**Crystals that contain niobium: Debye temperature, density and mean nearest-neighbour distance**

Below are 8 crystals that contain niobium. For each, Debye temperature, density and mean nearest-neighbour distance were computed with LDA in SIESTA.

```
crystal                    elastic Debye temperature (K)  density (g/cm³)  mean nearest-neighbour distance (Å)
Nb3Ag (Fm-3m)                                     268.01            9.392                                2.810
NbIr (P4/mmm)                                     381.90           15.491                                2.766
CaNbO3 (cubic perovskite)                         549.51            4.854                                2.142
LiNbO3 (P4/mbm)                                   718.01            4.459                                2.035
NbGe (rock salt)                                  368.30            7.894                                2.592
CsNbO3 (cubic perovskite)                         604.36            6.739                                2.204
TaNbC2 (P4/mmm)                                   701.28           11.423                                2.207
TaNbTe8 (P422)                                    177.68            7.649                                2.863
```

Crystals with a higher Debye temperature tend to have a smaller mean nearest-neighbour distance. Compare TaNbC2 with CaNbO3. The Debye temperature is 701.28 K for TaNbC2 and 549.51 K for CaNbO3. The mean nearest-neighbour distance is 2.207 Å and 2.142 Å. So TaNbC2 has the higher Debye temperature and yet the larger mean nearest-neighbour distance. The Debye temperature ranges from 177.68 K for TaNbTe8 to 718.01 K for LiNbO3.

Volumes from LDA tend to be slightly too small, so densities come out slightly high.